**Calculated distance to the site's neighbours, substitution energy and change in volume per atom of point defects in crystals that contain carbon**

Using MACE 0.3.16 with MACE-MPA-0, the distance to the site's neighbours, substitution energy and change in volume per atom were computed for 8 point defects in crystals that contain carbon. The table below summarises the results.

| crystal | crystal structure | defect | mean distance to neighbours (Å) | substitution energy (eV) | change in volume (%) |
|---|---|---|---|---|---|
| TaSiC2 | P3m1 | N-doped, cell of 36 atoms | 2.0862 | -1.1 | -0.8 |
| Ti2C | R-3m | O-doped, cell of 36 atoms | 2.1221 | -3.1 | -0.2 |
| ZrSiC2 | P6_3mc | Nb-doped, +1% biaxial strain in the (0001) plane, cell of 32 atoms | 2.0493 | -0.9 | 0.0 |
| SiGe2C | P-4m2 | P-doped, cell of 32 atoms | 2.3420 | -0.3 | 0.1 |
| Hf3CN2 | P2/m | O-doped, cell of 24 atoms | 2.3533 | -1.4 | 0.3 |
| Ta3Nb2C5 | R-3m | Zr-doped, cell of 40 atoms | 2.2987 | -1.0 | 0.6 |
| Hf3Al2W3C4 | P3m1 | Y-doped, cell of 48 atoms | 2.3815 | 1.2 | 0.7 |
| LiCdC12 | P6/mmm | Hg-doped, cell of 56 atoms | 4.0503 | 0.2 | 5.2 |

- The table showed a tendency for the substitution energy to be higher in crystals where the change in volume per atom was larger.
- This tendency did not hold for O-doped Hf3CN2 and Nb-doped ZrSiC2. Although O-doped Hf3CN2 had the larger change in volume per atom (0.3 % against 0.0 %), its substitution energy of -1.4 eV was lower than the -0.9 eV of Nb-doped ZrSiC2.
- No crystal in the table exceeded Y-doped Hf3Al2W3C4 in substitution energy (1.2 eV), and none fell below O-doped Ti2C (-3.1 eV).

Only neutral defects were considered, and the reference for exchanged atoms was the pure elements.